Here are calculated values for 18 crystals of space group P3m1, covering effective electron mass and mean nearest-neighbour distance, obtained with PBE+D3(BJ) using GPAW.

| crystal | electron mass (mₑ) | mean nearest-neighbour distance (Å) |
|---|---|---|
| Ga4In4Se7S | 0.09 | 2.5481 |
| HfSnS4 | 0.57 | 2.5595 |
| Ga8Te2Se3S3 | 0.12 | 2.4618 |
| MgSiN2 | 0.28 | 1.7862 |
| Zn2PI | 0.18 | 2.4069 |
| Ga7InS8 | 0.19 | 2.3786 |
| Al2Tl2Se3S | 0.10 | 2.5546 |
| AlGa2P3 | 0.38 | 2.3689 |
| Mg2IBr3 | 0.29 | 2.7229 |
| SnPBr | 0.34 | 2.6956 |
| MoSeS | 0.64 | 2.4533 |
| YAlO3 | 0.39 | 1.9649 |
| ZrHfSnS6 | 0.54 | 2.5576 |
| GaIn3Se2S2 | 0.11 | 2.5529 |
| Zr2Sn3Se5S5 | 0.57 | 2.6275 |
| Al2SeS | 0.53 | 2.3846 |
| WMo2SeS5 | 0.58 | 2.4168 |
| Zn2TeS | 0.13 | 2.4085 |

There is no obvious connection between the effective electron mass and the mean nearest-neighbour distance across these crystals. Averaged over the 3 entries that contain indium, the effective electron mass is 0.13 mₑ, while the remaining crystals average 0.38 mₑ. The effective electron mass spans from 0.09 mₑ for Ga4In4Se7S up to 0.64 mₑ for MoSeS.